The maximum zone-centre phonon frequency without LO shift and mean nearest-neighbour distance tabulated here were calculated for 8 crystals that contain zirconium. The calculations used PBE and were run in GPAW.

```
crystal   structure  max. phonon at Γ, no LO shift (cm⁻¹)  mean nearest-neighbour distance (Å)
ZrHfN2       P4/mmm                                   493                                 2.28
ZrAl        WC type                                   296                                 3.03
ZrN       NiAs type                                   624                                 2.29
ZrAs      rock salt                                   227                                 2.73
ZrZnAgC2      I-4m2                                   608                                 2.13
ZrHfCN         P3m1                                   685                                 2.31
ZrTiGe2        Cmmm                                   262                                 2.67
ZrB2         P6/mmm                                   767                                 2.07
```

Of the crystals listed, ZrAl has the largest mean nearest-neighbour distance, at 3.03 Å, and ZrB2 the smallest mean nearest-neighbour distance, at 2.07 Å. On balance, a larger mean nearest-neighbour distance goes with a lower maximum zone-centre phonon frequency without LO shift in this set. ZrHfCN and ZrHfN2 illustrate an exception: the mean nearest-neighbour distance of ZrHfCN (2.31 Å) is larger than that of ZrHfN2 (2.28 Å), but the maximum zone-centre phonon frequency without LO shift of ZrHfCN (685 cm⁻¹) is higher than that of ZrHfN2 (493 cm⁻¹).